# Crystals of space group R3m that contain nitrogen and their elastic constant C33 and shear modulus

Listed here are 12 crystals of space group R3m that contain nitrogen together with their elastic constant C33 and shear modulus. The calculations used SevenNet-l3i5 as implemented in SevenNet.

| crystal | C33 (GPa) | shear modulus (GPa) |
|---|---|---|
| Ti2NbCr2N5 | 321.4 | 73.0 |
| ZnSiN2 | 356.2 | 83.9 |
| Zr2HfCrN4 | 240.3 | 73.8 |
| Y2Sc2AlN5 | 363.4 | 97.8 |
| Y2Sc2InN5 | 322.4 | 98.5 |
| Y2Sc2GaN5 | 343.8 | 90.3 |
| Y3GaInN5 | 304.9 | 67.6 |
| Al3Ga2N5 | 389.4 | 102.6 |
| CdGeN2 | 281.4 | 45.6 |
| Ti2GaN | 278.9 | 62.3 |
| HfTi4V2N7 | 445.8 | 110.6 |
| BaSrNF | 83.2 | 26.2 |

Of all entries, HfTi4V2N7 has the highest elastic constant C33 (445.8 GPa) and BaSrNF the lowest (83.2 GPa). On the whole, shear modulus follows elastic constant C33: where the elastic constant C33 is higher, the shear modulus tends to be higher. The trend does not hold for ZnSiN2 and Y2Sc2InN5. Although the elastic constant C33 of ZnSiN2 is higher (356.2 GPa versus 322.4 GPa), its shear modulus is lower (83.9 GPa versus 98.5 GPa). The tendency also fails for Y3GaInN5 and Zr2HfCrN4. Although Y3GaInN5 has the higher elastic constant C33 of the two (304.9 GPa versus 240.3 GPa), its shear modulus is lower: 67.6 GPa against 73.8 GPa. Y2Sc2AlN5 363.4 GPa, Y2Sc2GaN5 343.8 GPa, Y2Sc2InN5 322.4 GPa: one element steps down its group, and the elastic constant C33 goes down with each step.